Calculated density and mean nearest-neighbour distance for crystals of space group Cmcm that contain oxygen

The values of density and mean nearest-neighbour distance shown here for 12 crystals of space group Cmcm that contain oxygen were obtained from calculations with rigid-ion Morse, run in LAMMPS.

```
crystal	density (g/cm³)	mean nearest-neighbour distance (Å)
Li4SiO4	2.40	1.78
Al2O3	4.16	1.83
Li4GeO4	3.09	1.84
MgAl2O4	3.97	1.89
Li4SnO4	3.68	1.96
MgCr2O4	4.78	1.99
CaTiO3	4.01	2.04
SrZnO2	5.51	2.11
CaZrO3	4.52	2.16
SrSnO3	6.33	2.17
SrZrO3	5.35	2.20
BaSrZr2O6	5.76	2.24
```

The density ranges from 2.40 g/cm³ for Li4SiO4 to 6.33 g/cm³ for SrSnO3. In most pairs of crystals, the one with the higher density also has the larger mean nearest-neighbour distance. A departure from this pattern is seen for Al2O3 and Li4SnO4. Their densities are 4.16 g/cm³ and 3.68 g/cm³, so Al2O3 has the higher density, but the mean nearest-neighbour distances are 1.83 Å and 1.96 Å, so the mean nearest-neighbour distance of Al2O3 is smaller. The density rises steadily along Li4SiO4 2.40 g/cm³, Li4GeO4 3.09 g/cm³, Li4SnO4 3.68 g/cm³, a series in which one element moves down its group of the periodic table. Separating the table into crystals that contain strontium and those that do not gives mean densities of 5.74 g/cm³ for the 4 in the first group and 3.83 g/cm³ for the rest.